The table lists the volume per atom and density of 9 crystals that contain gallium, calculated with PET-OMAD-S in UPET. Mean atomic mass: from the formula, not computed.

```
crystal	volume per atom (Å³)	mean atomic mass (u)	density (g/cm³)
Al3GaAs3P (Pmm2)	22.192	51	3.801
MgGa2SiN4 (I-42m)	10.999	31	4.678
Ga2HgS4 (Ama2)	22.355	67	4.969
BaCaGa4O8 (Imm2)	13.859	42	5.000
Ga2Se3 (Pnma)	24.600	75	5.081
Al2GaInN4 (Amm2)	11.892	37	5.141
Ga4SbAs3 (R3m)	24.115	78	5.383
YAl2GaN4 (Cmmm)	10.208	34	5.462
SrGa4 (I4/mmm)	20.546	73	5.924
```

Ga2Se3 has the largest volume per atom in the table (24.600 Å³), and YAl2GaN4 has the smallest volume per atom (10.208 Å³). In most cases, the mean atomic mass is higher where the volume per atom is larger. Compare Al3GaAs3P and SrGa4: volume per atom 22.192 Å³ against 20.546 Å³, mean atomic mass 51 u against 73 u. Despite the larger volume per atom, Al3GaAs3P has the lower mean atomic mass. The 3 crystals that contain nitrogen have a mean volume per atom of 11.033 Å³, the others one of 21.278 Å³.